Calculated work function and density of states near the Fermi level for films with (001) faces

Using Quantum ESPRESSO 7.5 with PBE, we calculated the work function and density of states near the Fermi level for 10 films with (001) faces. The table shows what came out. Before these calculations, the structures were relaxed with a different method, PBEsol.

```json
[
  {"crystal": "Ni3Se4(001)", "crystal structure": "C2/m", "film": "10.5 Å", "work function (eV)": 5.121, "DOS within 0.2 eV of the Fermi level (states/eV per atom)": 0.680},
  {"crystal": "VNi2(001)", "crystal structure": "Immm", "film": "11.3 Å", "work function (eV)": 4.909, "DOS within 0.2 eV of the Fermi level (states/eV per atom)": 1.200},
  {"crystal": "Fe(001)", "crystal structure": "fcc", "film": "3.4 Å", "work function (eV)": 4.786, "DOS within 0.2 eV of the Fermi level (states/eV per atom)": 0.851},
  {"crystal": "TiSi2(001)", "crystal structure": "Cmcm", "film": "8.9 Å", "work function (eV)": 4.487, "DOS within 0.2 eV of the Fermi level (states/eV per atom)": 0.346},
  {"crystal": "MoSi2(001)", "crystal structure": "I4/mmm", "film": "7.8 Å", "work function (eV)": 4.427, "DOS within 0.2 eV of the Fermi level (states/eV per atom)": 0.465},
  {"crystal": "NiSi(001)", "crystal structure": "Pnma", "film": "5.5 Å", "work function (eV)": 4.259, "DOS within 0.2 eV of the Fermi level (states/eV per atom)": 0.586},
  {"crystal": "WMo(001)", "crystal structure": "–", "film": "10 Å, W at the surface", "work function (eV)": 4.209, "DOS within 0.2 eV of the Fermi level (states/eV per atom)": 0.707},
  {"crystal": "ZrPt(001)", "crystal structure": "–", "film": "8 Å, Pt at the surface", "work function (eV)": 4.079, "DOS within 0.2 eV of the Fermi level (states/eV per atom)": 0.811},
  {"crystal": "Ta(001)", "crystal structure": "bcc", "film": "6.6 Å", "work function (eV)": 3.872, "DOS within 0.2 eV of the Fermi level (states/eV per atom)": 1.236},
  {"crystal": "BaPtSi(001)", "crystal structure": "–", "film": "10 Å, Pt at the surface", "work function (eV)": 3.009, "DOS within 0.2 eV of the Fermi level (states/eV per atom)": 0.533}
]
```

The density of states near the Fermi level does not follow the work function in any obvious direction for this set. Ni3Se4(001) has the largest work function here, 5.121 eV, while BaPtSi(001) has the smallest work function, 3.009 eV. If we split the table, the 3 crystals that contain nickel come to a mean work function of 4.763 eV, compared with 4.124 eV for the others.